For 11 point defects in crystals that contain silicon, the gap between filled and empty levels and maximum atomic spin moment were calculated with HSE06 in VASP and are given in the table. Relaxation of the structures was done first, with r2SCAN.

| crystal | crystal structure | defect | gap between filled and empty levels (eV) | max. spin moment of an atom (μB) |
|---|---|---|---|---|
| ZnCdSiGeO6 | R3 | Cu-doped, cell of 40 atoms | 2.961 | 0.801 |
| Si3N4 | P6_3/m | Cr-doped, cell of 28 atoms | 2.672 | 1.941 |
| ZnSiN2 | I-42d | Cu-doped, cell of 40 atoms | 2.450 | 0.653 |
| SnSiO4 | C222_1 | Bi-doped, cell of 24 atoms | 1.766 | 0.285 |
| CaSiO3 | cubic perovskite | Bi-doped, cell of 40 atoms | 0.756 | 0.361 |
| CdCuAgSiTe4 | I-4 | Bi-doped, cell of 40 atoms | 0.482 | 0.135 |
| Cd2Si2As3P | C2 | Ge-doped, cell of 32 atoms | 0.460 | 0.245 |
| SiSn6O8 | F-43m | 16.7% Bi | 0.401 | 0.368 |
| AlAgSiO4 | I-4 | Ga-doped, cell of 35 atoms | 0.119 | 0.126 |
| SiC | P3m1 | Ni-doped, cell of 70 atoms | 0.000 | 1.342 |
| ScNbSi2O8 | I-4m2 | Fe-doped, cell of 36 atoms | 0.000 | 3.434 |

Gap between filled and empty levels does not follow maximum atomic spin moment in any clear way across these crystals.